# Screening point defects in crystals that contain gallium by change in volume per atom and distance to the site's neighbours

This screening covered 9 point defects in crystals that contain gallium. Their change in volume per atom and distance to the site's neighbours were computed with PET-OMat-S in UPET 0.3.1 and are collected in the table.

```
crystal     crystal structure                      defect  change in volume (%)  mean distance to neighbours (Å)
Ga5In3N8                 P3m1                    16.7% Zn                -1.757                             2.04
Al3Ga2InN6                 Cm  Ge-doped, cell of 36 atoms                -0.207                             1.91
Cr2GaC               P6_3/mmc                     12.5% N                 0.094                             1.95
Ga3InP4                   R3m   S-doped, cell of 32 atoms                 0.357                             2.51
AlGa3In2N6               P3m1  Pb-doped, cell of 48 atoms                 0.779                             2.18
Al2GaAsP2                Imm2  Mg-doped, cell of 30 atoms                 1.249                             2.54
Al3Ga3P2N4                 Cm  Sb-doped, cell of 36 atoms                 2.155                             2.55
Al2Ga4AsP5               Pmm2                      25% Cd                 3.758                             2.59
Al5GaAs6                   Cm                      20% Pb                 7.171                             2.78
```

The distance to the site's neighbours ranges from 1.91 Å for Ge-doped Al3Ga2InN6 to 2.78 Å for Al5GaAs6 with 20% Pb. On the whole, the larger the distance to the site's neighbours, the larger the change in volume per atom. The trend has exceptions. Ga5In3N8 with 16.7% Zn has a larger distance to the site's neighbours than Ge-doped Al3Ga2InN6 (2.04 Å against 1.91 Å), yet its change in volume per atom, -1.757 %, is smaller than that of Ge-doped Al3Ga2InN6, -0.207 %.